Table of surface energy and mean nearest-neighbour distance for films that contain aluminium

Here are 8 films that contain aluminium with their surface energy and mean nearest-neighbour distance. The values were calculated with PET-OMat-S, using UPET.

```
crystal	crystal structure	film	surface energy (J/m²)	mean nearest-neighbour distance (Å)
Sc4AlN5(100)	C2/m	9.0 Å	3.0	2.059
Al4CoPtRu2(110)	P4/mmm	8.4 Å	1.9	2.528
Sc2AlN3(010)	C2/c	4.6 Å	2.7	2.053
Sc2AlIn2N5(100)	C2/m	13.7 Å	2.2	2.154
AlSb(110)	zinc blende	6.5 Å	0.6	2.687
MgAlPt2(001)	P2_1	10.0 Å	1.2	2.581
Al2AsP(11-20)	P3m1	5.9 Å	0.7	2.372
TiAl3(100)	I4/mmm	5.8 Å	1.6	2.733
```

As a rough guide, the crystals whose surface energy is higher are mostly the ones whose mean nearest-neighbour distance is smaller. An example that does not fit is TiAl3(100), whose surface energy of 1.6 J/m² is higher than the 0.7 J/m² of Al2AsP(11-20), while its mean nearest-neighbour distance, at 2.733 Å, is larger than the 2.372 Å of Al2AsP(11-20).